I calculated the band gap and ionisation energy of 6 films with (110) faces with r2SCAN, using GPAW 26.7.0, and put the results in the table below.

```
crystal       crystal structure             film  band gap (eV)  ionisation energy (eV)
Si2N2O(110)              Cmc2_1            9.4 Å            4.3                     6.9
SiC(110)            zinc blende  6.2 Å, H-capped            2.9                     5.3
ZnSe(110)           zinc blende            8.0 Å            2.4                     6.0
SrCaTe2(110)             P4/mmm           16.2 Å            2.2                     4.7
HgSe(110)           zinc blende           10.9 Å            0.6                     5.5
TiRhAs(110)        half-Heusler            4.1 Å            0.5                     4.2
```

The ionisation energy and the band gap follow each other fairly well: a higher ionisation energy mostly means a larger band gap, with some exceptions. One case that doesn't fit is ZnSe(110) compared with SiC(110). The ionisation energy of ZnSe(110) is 6.0 eV and that of SiC(110) is 5.3 eV, but the band gap of ZnSe(110) (2.4 eV) is smaller than the 2.9 eV of SiC(110). I get the highest ionisation energy for Si2N2O(110), 6.9 eV, and the lowest ionisation energy for TiRhAs(110), 4.2 eV.